**Longitudinal speed of sound and Young's modulus of crystals of space group Cmmm**

The values below are calculated with PBEsol in the unnamed code and cover the longitudinal speed of sound and Young's modulus of 12 crystals of space group Cmmm.

| crystal | longitudinal speed of sound (km/s) | Young's modulus (GPa) |
|---|---|---|
| In3Pb | 2.51 | 18 |
| GaIn3Se4 | 3.46 | 49 |
| SnPb5Se2S4 | 3.61 | 78 |
| CaSnS2 | 5.14 | 84 |
| Al3Pd5 | 5.26 | 147 |
| V5Al | 6.72 | 173 |
| Co2IrSn3 | 4.99 | 206 |
| InWO4 | 6.06 | 212 |
| MnCd2Re5Ge4 | 4.91 | 222 |
| VMoGe4 | 6.36 | 306 |
| TiSiO4 | 10.35 | 376 |
| Hf3NbN4 | 6.40 | 428 |

The data show a broad trend in which the Young's modulus is higher where the longitudinal speed of sound is higher. The tendency does not hold for Al3Pd5 and MnCd2Re5Ge4. With a longitudinal speed of sound of 5.26 km/s, Al3Pd5 exceeds MnCd2Re5Ge4 (4.91 km/s) in this respect, but its Young's modulus of 147 GPa is lower than that of MnCd2Re5Ge4, which is 222 GPa.

Of all crystals listed, TiSiO4 shows the highest longitudinal speed of sound, at 10.35 km/s, while In3Pb shows the lowest, at 2.51 km/s. The mean longitudinal speed of sound is 4.01 km/s among the 3 crystals that contain indium and 5.97 km/s among the others.